Worked example with crystals that contain indium: minimum direct gap, mean nearest-neighbour distance and density

Below you will find 11 crystals that contain indium. Their minimum direct gap, mean nearest-neighbour distance and density were calculated with rSCAN, and VASP was the program used. Unlike the other columns, the mean atomic mass comes from the formula alone, not from the calculations.

```
crystal,structure,minimum direct gap (eV),mean nearest-neighbour distance (Å),mean atomic mass (u),density (g/cm³)
AlIn2P3,I-4m2,1.77,2.47,58.3,4.072
Al2GaIn2Sb5,Cm,0.71,2.70,96.2,5.061
AlGaInSb3,P3m1,0.16,2.70,96.1,5.121
In4As3P,Amm2,0.24,2.60,89.4,5.348
Ga3InAs4,Cm,0.39,2.48,78.0,5.350
InAgSe2,I-42d,0.35,2.62,95.2,5.641
YSc2InN4,Pmm2,1.15,2.27,43.7,5.790
ScIn3N4,P-43m,1.45,2.13,55.7,6.044
Y2ScInN4,P2/m,1.19,2.34,49.2,6.142
YAlInN3,Imm2,1.84,2.17,45.5,6.329
ScGa2InN4,P2/m,1.39,2.16,44.4,6.889
```

Next, compare mean nearest-neighbour distance and density. In this table, a larger mean nearest-neighbour distance usually goes along with a lower density. Looking closely, InAgSe2 and AlIn2P3 do not fit the pattern. The mean nearest-neighbour distance is 2.62 Å for InAgSe2 and 2.47 Å for AlIn2P3, while the density is 5.641 g/cm³ for InAgSe2 and 4.072 g/cm³ for AlIn2P3, so the density of InAgSe2 is higher. Another counterexample comes from YAlInN3 and ScIn3N4. If you look at the mean nearest-neighbour distance, YAlInN3 has the larger value (2.17 Å against 2.13 Å). Now look at the density. Here YAlInN3 has 6.329 g/cm³ and ScIn3N4 has 6.044 g/cm³, so the density of YAlInN3 is higher than that of ScIn3N4.